**Values of formation energy and Fermi velocity for crystals that contain molybdenum**

Calculated formation energy and Fermi velocity are given here for 8 crystals that contain molybdenum. The method is PBEsol+SOC, and the program is VASP. Mean atomic masses come from the chemical formula alone.

| crystal | structure | formation energy (eV/atom) | mean atomic mass (u) | mean Fermi velocity (×10⁵ m/s) |
|---|---|---|---|---|
| TiMoN2 | P-3m1 | -1.201 | 43.0 | 3.63 |
| HfMoN2 | P-3m1 | -1.063 | 75.6 | 3.77 |
| ZrMoN2 | P-3m1 | -1.047 | 53.8 | 3.54 |
| VMo | CsCl type | -0.124 | 73.4 | 6.88 |
| TiMo3 | Fm-3m | -0.124 | 83.9 | 5.72 |
| TaMo3 | Fm-3m | -0.120 | 117.2 | 6.68 |
| VMo3 | Fm-3m | -0.101 | 84.7 | 6.26 |
| NbMo3 | Fm-3m | -0.078 | 95.2 | 6.82 |

At 6.88 ×10⁵ m/s, VMo has the highest Fermi velocity in the table. At the other end stands ZrMoN2, with 3.54 ×10⁵ m/s. A higher formation energy mostly goes with a higher Fermi velocity. This is a tendency, not a strict rule. Compare VMo3 with VMo. The formation energy of VMo3 is higher: -0.101 eV/atom against -0.124 eV/atom. The Fermi velocity of VMo3 is lower: 6.26 ×10⁵ m/s against 6.88 ×10⁵ m/s.